The following table holds results for 9 point defects in crystals that contain titanium, namely their outward shift of the neighbours and density of states near the Fermi level. These were computed with PBE in the unnamed code.

\begin{tabular}{lrrrr}
\hline
crystal & crystal structure & defect & mean outward shift of neighbours (Å) & DOS within 0.4 eV of the Fermi level (states/eV per atom) \\
\hline
Ti2SiGe & C2/m & Ge vacancy, +2.4\% biaxial strain in the (001) plane, cell of 35 atoms & -0.079 & 0.696 \\
TiTaN2 & P-3m1 & Ti vacancy, cell of 35 atoms & 0.118 & 0.503 \\
Ti5Nb & P6/mmm & Ti-on-Nb antisite, cell of 36 atoms & 0.002 & 1.334 \\
Ti3WC2 & Ima2 & C vacancy (next to 4 Ti and 2 W), cell of 23 atoms & 0.002 & 0.697 \\
Zr2Ti3N5 & R-3m & Zr-on-Ti antisite (site 1 of 2), cell of 40 atoms & 0.061 & 0.383 \\
Hf2TiWC4 & C2/m & W vacancy, cell of 31 atoms & 0.092 & 0.259 \\
Ti3Ta3Cu2Ru4 & P-3m1 & Ru vacancy (8-fold site), cell of 35 atoms & -0.107 & 0.643 \\
Ti3WSi3Ge & Pm & Ge-on-W antisite, cell of 32 atoms & 0.036 & 0.575 \\
Hf3Ti2N5 & R-3m & N vacancy (site 1 of 3), cell of 39 atoms & 0.057 & 0.378 \\
\hline
\end{tabular}

Across most of the table, the crystals with a higher density of states near the Fermi level are the ones with a smaller outward shift of the neighbours. One exception is the Ti-on-Nb antisite in Ti5Nb compared with the Ru vacancy in Ti3Ta3Cu2Ru4: its density of states near the Fermi level is higher, 1.334 states/eV per atom against 0.643 states/eV per atom, but its outward shift of the neighbours of 0.002 Å is larger than the -0.107 Å of the Ru vacancy in Ti3Ta3Cu2Ru4. Likewise, the Ti vacancy in TiTaN2 has a higher density of states near the Fermi level than the N vacancy in Hf3Ti2N5 (0.503 states/eV per atom and 0.378 states/eV per atom), while its outward shift of the neighbours is larger than that of the N vacancy in Hf3Ti2N5 (0.118 Å and 0.057 Å). Among the crystals, 3 contain nitrogen. Their mean outward shift of the neighbours is 0.079 Å, compared with -0.009 Å for the remaining ones. At 0.118 Å, the outward shift of the neighbours of the Ti vacancy in TiTaN2 is the largest in this set, while the Ru vacancy in Ti3Ta3Cu2Ru4 has the smallest outward shift of the neighbours, -0.107 Å.